Calculated lattice parameter a and band gap (method r2SCAN+rVV10, code unnamed) are tabulated for 7 crystals of space group Fd-3m that contain oxygen.

```
crystal    a (Å)  band gap (eV)
Lu2Hf2O7  10.333          3.108
La2Zr2O7  10.785          4.510
Lu2Ti2O7   9.974          3.056
Ga3O4      8.465          0.000
Lu2Zr2O7  10.368          2.742
Lu2Ge2O7   9.791          4.169
In3O4      9.235          0.000
```

Where the band gap is larger, the lattice parameter a is usually larger too. The trend does not hold for Lu2Ge2O7 compared with Lu2Zr2O7. With a band gap of 4.169 eV against 2.742 eV, Lu2Ge2O7 still has the smaller lattice parameter a, 9.791 Å against 10.368 Å.